The table covers 9 crystals of space group R-3m. Each row gives volume per atom and density as calculated with LDA, using VASP.

<table>
<tr><th>crystal</th><th>volume per atom (Å³)</th><th>density (g/cm³)</th></tr>
<tr><td>Li6ZnCd</td><td>15.88</td><td>2.87</td></tr>
<tr><td>NaYF4</td><td>12.88</td><td>4.04</td></tr>
<tr><td>SrMgO2</td><td>12.54</td><td>4.77</td></tr>
<tr><td>KLaO2</td><td>17.56</td><td>4.96</td></tr>
<tr><td>FeNi3Ag2O8</td><td>10.04</td><td>6.80</td></tr>
<tr><td>NbCrN2</td><td>9.19</td><td>7.81</td></tr>
<tr><td>Pb2SeS</td><td>26.34</td><td>8.28</td></tr>
<tr><td>La2GaAg4Sn</td><td>21.12</td><td>8.82</td></tr>
<tr><td>Hf3Nb2C5</td><td>11.52</td><td>11.26</td></tr>
</table>

NbCrN2 has the smallest volume per atom, 9.19 Å³, and Pb2SeS the largest, 26.34 Å³. The volume per atom tells you little about the density here. The two show no clear link in this table. To get the density, I divide the mean atomic mass in u by the volume per atom in Å³ and multiply by 1.6605, which gives g/cm³.